For 14 crystals of space group P-4m2 we have calculated the elastic constant C44, longitudinal speed of sound, Poisson's ratio and estimated Vickers hardness with SevenNet-l3i5, and the runs were done in SevenNet. The results are tabulated below.

| crystal | C44 (GPa) | longitudinal speed of sound (km/s) | Poisson's ratio | estimated Vickers hardness (GPa) |
|---|---|---|---|---|
| GaAlP2 | 54.2 | 6.5 | 0.283 | 6.1 |
| Al4AsP3 | 53.0 | 7.1 | 0.296 | 5.9 |
| Si3Ge | 50.9 | 6.9 | 0.280 | 6.7 |
| Si3Sn | 37.2 | 5.5 | 0.272 | 5.0 |
| Al2SbP | 36.4 | 5.5 | 0.293 | 4.5 |
| Al3GaSb2P2 | 35.1 | 5.0 | 0.293 | 4.3 |
| GaInAs2 | 30.7 | 4.1 | 0.290 | 3.9 |
| Ga2SbAs | 27.7 | 3.9 | 0.292 | 3.5 |
| Al2SbAs | 27.4 | 4.8 | 0.328 | 3.4 |
| SiGeSn2 | 25.8 | 4.1 | 0.319 | 3.5 |
| In2SbAs | 18.9 | 3.4 | 0.327 | 2.4 |
| In4Sb3P | 18.6 | 3.5 | 0.332 | 2.4 |
| GaInSb2 | 17.4 | 3.1 | 0.302 | 2.2 |
| AlGaIn2Sb4 | 17.4 | 3.3 | 0.318 | 2.2 |

Taken across the table, the crystals with the higher Poisson's ratio mostly show the lower estimated Vickers hardness. Al4AsP3 goes against this: its Poisson's ratio is higher than that of GaInAs2 (0.296 against 0.290), yet its estimated Vickers hardness is higher (5.9 GPa against 3.9 GPa).